### Calculated mean nearest-neighbour distance and shear modulus of crystals of space group P-43m

The mean nearest-neighbour distance and shear modulus listed here for 15 crystals of space group P-43m are calculated values (PET-MAD-S 1.6, UPET).

```
crystal      mean nearest-neighbour distance (Å)  shear modulus (GPa)
Hg3PbS4                                   2.6133                  4.2
TaNbTl6Se8                                2.7248                  6.0
Mg3CdTe4                                  2.8018                 11.5
Na5Ag3Se4                                 2.8335                 16.6
SiSn7                                     2.7223                 20.1
LiBF4                                     1.4957                 21.7
SiGe4Pb3                                  2.5657                 22.3
Zn3CdSe4                                  2.4872                 25.1
Mg4CuAu3Sn4                               2.7154                 35.0
Zr4GeC3                                   2.2684                 39.1
SiGe7                                     2.4297                 39.5
Ti4PdPt3Ge4                               2.5661                 62.1
Mg4HfN4                                   2.0918                 83.4
InB3N4                                    1.7095                131.5
B4PN3                                     1.6729                258.5
```

On the whole, the mean nearest-neighbour distance is smaller for crystals whose shear modulus is higher. An exception: Ti4PdPt3Ge4 has a higher shear modulus than LiBF4 (62.1 GPa against 21.7 GPa), yet its mean nearest-neighbour distance is larger (2.5661 Å against 1.4957 Å).